Results for crystals of space group P4/mmm: maximum zone-centre phonon frequency without LO shift and formation energy

The table below lists the maximum zone-centre phonon frequency without LO shift and formation energy of 13 crystals of space group P4/mmm, which I calculated with PBEsol in the unnamed code.

```
crystal	max. phonon at Γ, no LO shift (cm⁻¹)	formation energy (eV/atom)
Ba2TaInO6	751	-2.71
Ca2HfTiO6	830	-3.19
GaAu5P	202	0.04
GaAlSb2	210	0.03
TiNiSi2	410	-0.60
La2LuAlO6	816	-3.22
Zr2AsN	358	-0.97
V3Mo	296	-0.06
HfNbPb2O6	685	-2.28
InBi2BrO4	534	-1.37
Mg2ScTaO6	836	-2.56
Ba2HfNbO6	680	-3.17
HfZn2Al	312	-0.34
```

GaAu5P has the highest formation energy in the table, at 0.04 eV/atom, while the lowest formation energy, −3.22 eV/atom, belongs to La2LuAlO6. In general, the maximum zone-centre phonon frequency without LO shift is lower where the formation energy is higher, though not in every case. The tendency does not hold for Mg2ScTaO6 and La2LuAlO6. The formation energy of Mg2ScTaO6 is higher (−2.56 eV/atom, against −3.22 eV/atom for La2LuAlO6). Its maximum zone-centre phonon frequency without LO shift is higher (836 cm⁻¹, against 816 cm⁻¹).